## Heat capacity at 300 K, Grüneisen parameter, longitudinal speed of sound and linear thermal expansion coefficient at 300 K of crystals of the CsCl type

This table holds calculated heat capacity at 300 K, Grüneisen parameter, longitudinal speed of sound and linear thermal expansion coefficient at 300 K for 9 crystals of the CsCl type. The method is PBE, the program Quantum ESPRESSO 7.5.

| crystal | isobaric heat capacity at 300 K (J/(K·mol of atoms)) | Grüneisen parameter at 300 K | longitudinal speed of sound (km/s) | linear thermal expansion at 300 K (×10⁻⁶/K) |
|---|---|---|---|---|
| AlIr | 23 | 2.1 | 5.131 | 8.4 |
| AlRh | 23 | 2.0 | 6.306 | 9.5 |
| AlRu | 23 | 1.9 | 6.659 | 8.5 |
| AlNi | 23 | 2.0 | 6.583 | 12.8 |
| ZrRu | 24 | 1.7 | 5.626 | 7.0 |
| HfRu | 24 | 1.7 | 4.912 | 6.7 |
| YCu | 25 | 1.5 | 4.469 | 13.8 |
| TaNb | 25 | 1.7 | 4.470 | 7.3 |
| YZn | 25 | 1.3 | 4.349 | 13.0 |

Crystals with a higher heat capacity at 300 K mostly have a lower longitudinal speed of sound. Against this tendency, ZrRu has a higher heat capacity at 300 K than AlIr (24 J/(K·mol of atoms) against 23 J/(K·mol of atoms)) and yet a higher longitudinal speed of sound (5.626 km/s against 5.131 km/s).